## Computed densities of states near the Fermi level of crystals that contain silver

Here are densities of states near the Fermi level for 20 crystals that contain silver. The calculations used PBE and were carried out in PySCF. The input structures had been relaxed with PBEsol. The column of mean atomic mass comes from the chemical formula alone.

| crystal | mean atomic mass (u) | DOS within 0.2 eV of the Fermi level (states/eV per atom) |
|---|---|---|
| AgPt3 (Cu3Au type) | 173 | 0.91 |
| Hf2Ag (I4/mmm) | 155 | 0.41 |
| In2Ag3Au (P-6m2) | 125 | 0.23 |
| TmInAg2 (Heusler) | 125 | 3.30 |
| CdAgSb (half-Heusler) | 114 | 0.31 |
| Ag3Sb (Pmmn) | 111 | 0.21 |
| TbGaAg2 (Heusler) | 111 | 0.33 |
| InAg3 (Cu3Au type) | 110 | 0.29 |
| InAg3 (Cmmm) | 110 | 0.27 |
| AgRh3 (P4/mmm) | 104 | 1.00 |
| AgRu3 (P4/mmm) | 103 | 1.26 |
| NbAg (P4/mmm) | 100 | 0.93 |
| CoAg (WC type) | 83 | 0.87 |
| LaAg3B2 (P6/mmm) | 81 | 0.44 |
| AlCuAg (P3m1) | 66 | 0.30 |
| AlCuAg (half-Heusler) | 66 | 0.38 |
| Al2CoAg (Heusler) | 55 | 0.57 |
| Al3Ag (P4/mmm) | 47 | 0.31 |
| Al3Ag (Cmmm) | 47 | 0.35 |
| Al6Ag (R-3) | 39 | 0.35 |

The density of states near the Fermi level ranges from 0.21 states/eV per atom for Ag3Sb to 3.30 states/eV per atom for TmInAg2. No clear trend links density of states near the Fermi level and mean atomic mass in these data.